We calculate the band gaps of 10 crystals that contain oxygen. We use revPBE and run the calculations in ABINIT 10.8.3. The table below shows the results. All structures are first relaxed with PBE. Only then do we compute the values. The column of mean atomic mass needs no calculation. The formula determines it.

```
crystal           structure  band gap (eV)  mean atomic mass (u)
LiIO4                I4_1/a           2.22                    33
SrTi2SnO6             Fm-3m           1.57                    40
TiSnPb2O6              Pmm2           1.99                    68
Ti3NbO8                P2/m           0.00                    30
WO3                  P6/mmm           0.64                    58
SrTiO3               I4/mcm           1.96                    37
NaIO4                I4_1/a           2.06                    36
KIO4                 I4_1/a           2.52                    38
BaTiO3     cubic perovskite           1.84                    47
ZnO                wurtzite           0.79                    41
```

We find no clear link between the mean atomic mass and the band gap in these crystals. Ti3NbO8 shows the smallest band gap, 0.00 eV. KIO4 shows the largest, 2.52 eV.